### Maximum gap near the Fermi level, maximum shift of a host atom and outward shift of the neighbours in point defects in crystals that contain sulfur, computed values

Here you find calculated maximum gap near the Fermi level, maximum shift of a host atom and outward shift of the neighbours for 11 point defects in crystals that contain sulfur. The method is r2SCAN+D3(BJ), and the program is VASP.

| crystal | crystal structure | defect | max. gap near the Fermi level (eV) | max. shift of a host atom (Å) | mean outward shift of neighbours (Å) |
|---|---|---|---|---|---|
| Ga2In2Se3S | P3m1 | Se-on-S antisite, cell of 32 atoms | 1.14 | 0.032 | 0.03 |
| Hf2SeS3 | P3m1 | S-on-Se antisite, cell of 24 atoms | 1.12 | 0.024 | -0.02 |
| Mo4Se3S5 | Cm | Se-on-S antisite (site 4 of 5), cell of 24 atoms | 0.94 | 0.033 | 0.02 |
| ZrSeS | C2/m | S-on-Se antisite, cell of 36 atoms | 0.94 | 0.033 | -0.03 |
| ZrHf2Se3S3 | P3m1 | Hf-on-Zr antisite, cell of 36 atoms | 0.92 | 0.031 | -0.02 |
| Sb4Se3S3 | P2_1/m | Sb vacancy (next to 3 S and 3 Se), cell of 39 atoms | 0.87 | 0.563 | 0.06 |
| Sn4SeS7 | P3m1 | S vacancy (site 2 of 7), cell of 35 atoms | 0.80 | 0.647 | 0.06 |
| TiSnSeS3 | P3m1 | Se-on-Sn antisite, cell of 24 atoms | 0.51 | 0.049 | -0.02 |
| WSeS | P-6m2 | S vacancy (site 2 of 2), cell of 35 atoms | 0.47 | 0.053 | -0.03 |
| Mo2Se3S | Imm2 | Mo vacancy (next to 2 S and 4 Se), cell of 23 atoms | 0.38 | 0.165 | -0.05 |
| GeSnS4 | P3m1 | Sn vacancy, cell of 23 atoms | 0.28 | 1.184 | -0.25 |

Compare the maximum shift of a host atom and maximum gap near the Fermi level columns. Mostly, where the maximum shift of a host atom is larger, the maximum gap near the Fermi level is smaller. Compare the Sb vacancy in Sb4Se3S3 (maximum shift of a host atom 0.563 Å, maximum gap near the Fermi level 0.87 eV) with the Se-on-Sn antisite in TiSnSeS3 (maximum shift of a host atom 0.049 Å, maximum gap near the Fermi level 0.51 eV). The Sb vacancy in Sb4Se3S3 has the larger maximum shift of a host atom, yet the larger maximum gap near the Fermi level. Likewise, the S vacancy in Sn4SeS7 does not follow the trend when set against the S vacancy in WSeS. Its maximum shift of a host atom is larger (0.647 Å versus 0.053 Å). But its maximum gap near the Fermi level is larger (0.80 eV versus 0.47 eV). Take the 3 crystals that contain tin. On average, their maximum gap near the Fermi level is 0.53 eV. The other crystals average 0.85 eV.